Table of shear modulus and mean nearest-neighbour distance, crystals of space group Cm that contain lead

Calculated values (PET-OMAD-S, UPET) of the shear modulus and mean nearest-neighbour distance are tabulated for 19 crystals of space group Cm that contain lead. The mean atomic mass is not a calculated result. It follows from the formula.

```
crystal	shear modulus (GPa)	mean nearest-neighbour distance (Å)	mean atomic mass (u)
GeSnPb3C3	41.60	2.2899	106
Pd8Ge4SnPb3	33.40	2.5798	118
Si5GeSnPb	31.21	2.4500	67
Ge9Pb	30.90	2.4809	86
Si3Ge5SnPb	30.63	2.4537	77
Si2Ge3Pb	29.73	2.4446	80
Si4GeSn2PbC4	29.27	2.0605	56
Si2Ge4SnPb	28.80	2.4679	84
Si3Ge6Sn2Pb	28.13	2.4837	80
Si3Ge3Pb2	27.92	2.4640	90
Si3Ge6SnPb2	26.74	2.4916	88
MgPb4Se2S3	26.30	2.7912	111
MgPb3Se2S2	25.88	2.7886	108
CdPb4Te2Se3	22.92	3.0393	143
Cd3Pb9Te6SeS5	20.39	2.9686	134
SnPb4Te2Se3	19.76	3.0757	144
SiSnPb	18.32	2.5527	118
SiPb2C	14.88	2.2224	114
Pb4IBr7	5.69	3.0221	126
```

The shear modulus of GeSnPb3C3, 41.60 GPa, is the highest shear modulus in the table. At the other end stands Pb4IBr7 with 5.69 GPa. As a rule, the shear modulus falls as the mean atomic mass rises in this table. Pd8Ge4SnPb3 and Si3Ge6Sn2Pb run against this. Pd8Ge4SnPb3 has the higher mean atomic mass (118 u against 80 u), but its shear modulus, 33.40 GPa, is higher than the 28.13 GPa of Si3Ge6Sn2Pb.